**Sheets that contain tellurium: calculated mean nearest-neighbour distance, energy above the bulk and band gap**

The mean nearest-neighbour distance, energy above the bulk and band gap of 10 sheets that contain tellurium are tabulated below. I obtained them from calculations with HSE06+D3, carried out in VASP.

| crystal | form | mean nearest-neighbour distance (Å) | energy above the bulk (J/m²) | band gap (eV) |
|---|---|---|---|---|
| As2Te2S | 2 layers | 2.7335 | 0.27 | 1.22 |
| GeSbTe3 | single layer | 2.6484 | 0.22 | 1.21 |
| InGeTe3 | 2 layers | 2.6248 | 0.22 | 1.47 |
| SiBiTe3 | 3 layers | 2.5986 | 0.21 | 1.51 |
| Sn4TeS7 | 2 layers | 2.5896 | 0.22 | 1.33 |
| YSiTe3 | single layer | 2.5886 | 0.18 | 1.65 |
| SiSbTe3 | single layer | 2.5834 | 0.20 | 1.56 |
| InSiTe3 | 3 layers | 2.5611 | 0.21 | 1.18 |
| ScSiTe3 | single layer | 2.5529 | 0.20 | 1.33 |
| SiTe2 | 2 layers | 2.5070 | 0.17 | 1.93 |

I see a tendency for the energy above the bulk to follow the mean nearest-neighbour distance: where the mean nearest-neighbour distance is larger, the energy above the bulk is mostly higher too. One exception is YSiTe3: its mean nearest-neighbour distance is larger than that of InSiTe3 (2.5886 Å against 2.5611 Å), yet its energy above the bulk is lower (0.18 J/m² against 0.21 J/m²). The mean nearest-neighbour distance ranges from 2.5070 Å for SiTe2 to 2.7335 Å for As2Te2S.